We calculated the band gap and ionisation energy of 15 films with (11-20) faces with optB88-vdW, using SIESTA. The results are listed below. The crystal structures were relaxed with PBE before these calculations.

```
crystal            crystal structure             film  band gap (eV)  ionisation energy (eV)
LiGaSe2(11-20)                   R3m            4.1 Å          2.645                     6.3
Al2Ga3P5(11-20)                  R3m            3.9 Å          2.084                     5.8
Al5Sb2P3(11-20)                  R3m            4.1 Å          1.958                     5.6
Cd2TeSe(11-20)                   R3m            6.8 Å          1.485                     5.5
AlCuO2(11-20)               P6_3/mmc            4.3 Å          1.428                     5.0
Si5Ge(11-20)                    P3m1  7.8 Å, H-capped          1.326                     4.9
Ga2SbAs(11-20)                   R3m            4.2 Å          1.230                     5.1
GaInAs2(11-20)                  P3m1            8.4 Å          1.131                     5.2
ZnSiN2(11-20)                    R3m            4.6 Å          1.016                     5.7
LiScS2(11-20)                   R-3m            5.5 Å          0.960                     4.9
ZrSiC2(11-20)                 P6_3mc            6.6 Å          0.704                     3.4
SrZn2As2(11-20)                P-3m1            6.4 Å          0.650                     3.9
AlGa2SbAs2(11-20)               P3m1            6.3 Å          0.397                     5.0
Sb(11-20)                       R-3m            6.6 Å          0.387                     4.8
Bi(11-20)                       R-3m            6.9 Å          0.230                     4.5
```

Crystals with a larger band gap mostly have a higher ionisation energy as well. AlCuO2(11-20) and ZnSiN2(11-20) run counter to this tendency. The band gap of AlCuO2(11-20) (1.428 eV) exceeds that of ZnSiN2(11-20) (1.016 eV), whereas the ionisation energy of AlCuO2(11-20) (5.0 eV) is lower than that of ZnSiN2(11-20) (5.7 eV). LiGaSe2(11-20) has the highest ionisation energy in the table, 6.3 eV, and ZrSiC2(11-20) has the lowest ionisation energy, 3.4 eV.